## Lattice parameter b, formation energy and mean nearest-neighbour distance of crystals of space group Immm that contain phosphorus

We calculated the lattice parameter b, formation energy and mean nearest-neighbour distance of 6 crystals of space group Immm that contain phosphorus. The method was PBEsol. The calculations ran in the unnamed plane-wave code. The mean atomic mass is not a result of the calculations. It follows from the formula.

<table>
<tr><th>crystal</th><th>mean atomic mass (u)</th><th>b (Å)</th><th>formation energy (eV/atom)</th><th>mean nearest-neighbour distance (Å)</th></tr>
<tr><td>TaNbP2O8</td><td>38.6</td><td>6.4869</td><td>-2.09</td><td>1.7657</td></tr>
<tr><td>La5As4P</td><td>102.5</td><td>6.0833</td><td>-1.54</td><td>3.0300</td></tr>
<tr><td>NbPSe</td><td>67.6</td><td>4.8056</td><td>-0.82</td><td>2.5067</td></tr>
<tr><td>Y2TaP3O</td><td>66.8</td><td>4.7125</td><td>-1.41</td><td>2.3858</td></tr>
<tr><td>RuP2</td><td>54.3</td><td>4.3402</td><td>-0.31</td><td>2.3673</td></tr>
<tr><td>OsP2</td><td>84.1</td><td>4.0569</td><td>-0.16</td><td>2.4340</td></tr>
</table>

No crystal in the table has a lattice parameter b above that of TaNbP2O8, which is 6.4869 Å. No crystal has one below that of OsP2, which is 4.0569 Å. The formation energy and the lattice parameter b tend to move in opposite directions. There may be exceptions. Not every pair follows the trend. For NbPSe, the formation energy is -0.82 eV/atom and the lattice parameter b is 4.8056 Å. For Y2TaP3O, they are -1.41 eV/atom and 4.7125 Å. So NbPSe has the higher formation energy but the larger lattice parameter b.